For 8 films that contain iodine, I computed the mean nearest-neighbour distance and surface energy with MACE at the MACE-MPA-0+D3(BJ) level, and the results are collected in the following table.

| crystal | crystal structure | film | mean nearest-neighbour distance (Å) | surface energy (J/m²) |
|---|---|---|---|---|
| MgZnPI(11-20) | P3m1 | 6.4 Å | 2.401 | 0.5 |
| Cd2P3I(001) | C2/c | 11.1 Å | 2.481 | 0.7 |
| PtI2(001) | P2_1/c | 6.7 Å | 2.617 | 0.6 |
| BiSI(010) | Pnma | 8.3 Å | 2.729 | 0.4 |
| CsICl2(10-10) | R-3m | 7.2 Å | 2.806 | 0.2 |
| Cs2GeI6(111) | Fm-3m | 13.1 Å | 3.065 | 0.1 |
| CsTlICl(110) | P4mm | 6.8 Å | 3.152 | 0.2 |
| Cs3I2Br(100) | Cmmm | 12.6 Å | 3.798 | 0.2 |

The mean nearest-neighbour distance is largest for Cs3I2Br(100) and smallest for MgZnPI(11-20), with values of 3.798 Å and 2.401 Å. The table shows a general trend of lower surface energies in crystals with larger mean nearest-neighbour distances. Cs3I2Br(100) does not fit this tendency: its mean nearest-neighbour distance is larger than that of Cs2GeI6(111) (3.798 Å against 3.065 Å), yet its surface energy is higher (0.2 J/m² against 0.1 J/m²).